For 13 films with (110) faces, the band gap and electron affinity were computed with SCAN. The program used was VASP. The table summarises the results. The crystal structures used here had previously been relaxed with PBEsol.

```
crystal          crystal structure                     film  band gap (eV)  electron affinity (eV)
InAs(110)                        –  11 Å, As at the surface            0.9                   4.176
PtSnS4(110)                   Imma                   10.2 Å            0.8                   5.242
SnO2(110)                   rutile                   10.1 Å            1.1                   6.530
Ga2Cu2Te3S(110)                  –    8 Å, S at the surface            1.1                   4.031
Na2ZnGeO4(110)              C222_1                   10.9 Å            3.2                   2.583
SrCaS2(110)                      –   8 Å, Ca at the surface            2.7                   2.129
BaSrS2(110)                      –   8 Å, Ba at the surface            2.6                   1.132
SrSnS2(110)                      –   8 Å, Sn at the surface            1.2                   4.174
AlN(110)                 rock salt                    8.6 Å            1.4                   3.381
AlSb(110)              zinc blende                    8.7 Å            0.8                   4.221
CsBr(110)                CsCl type                    9.0 Å            4.6                   0.810
GaSb(110)              zinc blende                   10.8 Å            0.5                   4.094
GaCuTe2(110)                     –   8 Å, Te at the surface            0.9                   3.908
```

The band gap ranges from 0.5 eV for GaSb(110) to 4.6 eV for CsBr(110). In most cases, a crystal whose electron affinity is larger has a band gap that is smaller. The tendency does not hold for every pair. Compare SnO2(110) and GaSb(110): SnO2(110) has the larger electron affinity (6.530 eV against 4.094 eV), while its band gap is larger (1.1 eV against 0.5 eV). Averaged over the 3 crystals that contain gallium, the band gap comes to 0.8 eV, compared with 1.9 eV for the others.